Films that contain caesium and their calculated minimum direct gap, ionisation energy and electron affinity

Gathered in the table are 15 films that contain caesium, together with their minimum direct gap, ionisation energy and electron affinity as calculated with GPAW using HSE06@PBE. The crystal structures used here had previously been relaxed with r2SCAN.

\begin{tabular}{lrrrrr}
\hline
crystal & crystal structure & film & minimum direct gap (eV) & ionisation energy (eV) & electron affinity (eV) \\
\hline
CsAuBr3(100) & I4/mmm & 11.5 Å & 1.66 & 6.71 & 5.1 \\
Cs2S3(100) & Cmc2\_1 & 7.6 Å & 2.75 & 4.79 & 2.0 \\
CsICl2(10-10) & R-3m & 3.6 Å & 4.04 & 7.37 & 3.3 \\
CsRb2I3(001) & – & 12 Å, Rb at the surface & 4.63 & 6.25 & 1.7 \\
CsAuO(100) & Cmcm & 11.6 Å & 2.24 & 3.60 & 1.4 \\
Cs2O(11-20) & R-3m & 14.4 Å & 2.16 & 3.27 & 1.2 \\
CsTlICl(110) & P4mm & 10.3 Å & 3.54 & 5.43 & 1.9 \\
Cs2PdI6(100) & I4/mmm & 4.6 Å & 1.77 & 6.37 & 4.6 \\
Cs2SnCl6(111) & Fm-3m & 17.9 Å & 4.14 & 7.79 & 3.7 \\
Cs2SnBr6(111) & Fm-3m & 12.5 Å & 2.71 & 7.08 & 4.4 \\
CsGaS2(001) & C2/c & 8.3 Å & 3.76 & 6.06 & 2.3 \\
CsO(010) & Immm & 6.4 Å & 2.57 & 3.57 & 1.0 \\
CsI(001) & – & 12 Å, Cs at the surface & 4.78 & 6.09 & 1.3 \\
Cs2IBr(110) & P4/mmm & 9.3 Å & 4.50 & 5.78 & 1.3 \\
CsRbO2(100) & Imm2 & 4.2 Å & 2.37 & 3.18 & 0.8 \\
\hline
\end{tabular}

The ionisation energy spans the range from 3.18 eV for CsRbO2(100) to 7.79 eV for Cs2SnCl6(111). The data suggest that the electron affinity is generally larger in crystals whose ionisation energy is higher.

One pair that goes against it is CsI(001) and Cs2S3(100). Although CsI(001) has the higher ionisation energy, 6.09 eV compared with 4.79 eV, its electron affinity of 1.3 eV is smaller than the 2.0 eV of Cs2S3(100). With almost matching ionisation energies of 6.25 eV and 6.37 eV, CsRb2I3(001) and Cs2PdI6(100) nonetheless differ distinctly in electron affinity (1.7 eV versus 4.6 eV).